**Calculated electron affinity and surface energy of films with (100) faces that contain tellurium**

We calculate the electron affinity and surface energy of 12 films with (100) faces that contain tellurium with PBEsol in GPAW, and the following table reports the results.

| crystal | crystal structure | film | electron affinity (eV) | surface energy (J/m²) |
|---|---|---|---|---|
| GaInTe5(100) | I-4 | 4.0 Å | 4.88 | 0.28 |
| Cd2Pb3Te5(100) | C2/m | 6.4 Å | 4.62 | 0.48 |
| LiBiTeSe(100) | Pmn2_1 | 8.9 Å | 4.26 | 0.27 |
| Te8Se(100) | C2 | 11.1 Å | 4.23 | 0.20 |
| LaSbTe(100) | P4/nmm | 8.7 Å | 4.22 | 0.80 |
| AgAuTe(100) | Cmcm | 6.6 Å | 4.19 | 0.27 |
| MgHg2Te3(100) | I-4m2 | 9.2 Å | 4.14 | 0.23 |
| Cd2TeSe(100) | P4/nmm | 8.3 Å | 3.87 | 0.18 |
| Hg5Te4S(100) | Imm2 | 4.5 Å | 3.79 | 0.15 |
| Zn6Te5Se(100) | C2 | 19.1 Å | 3.77 | 0.34 |
| CuBiTeO(100) | P4/nmm | 8.0 Å | 3.75 | 0.40 |
| Pb2TeSe(100) | C2/m | 14.5 Å | 3.66 | 0.38 |

Among these crystals, GaInTe5(100) has the largest electron affinity, 4.88 eV, and Pb2TeSe(100) the smallest, 3.66 eV. The surface energy does not follow the electron affinity in any evident way here. Consider LaSbTe(100) and AgAuTe(100). Their electron affinity nearly coincides at 4.22 eV and 4.19 eV, while the surface energy takes the distinct values 0.80 J/m² and 0.27 J/m².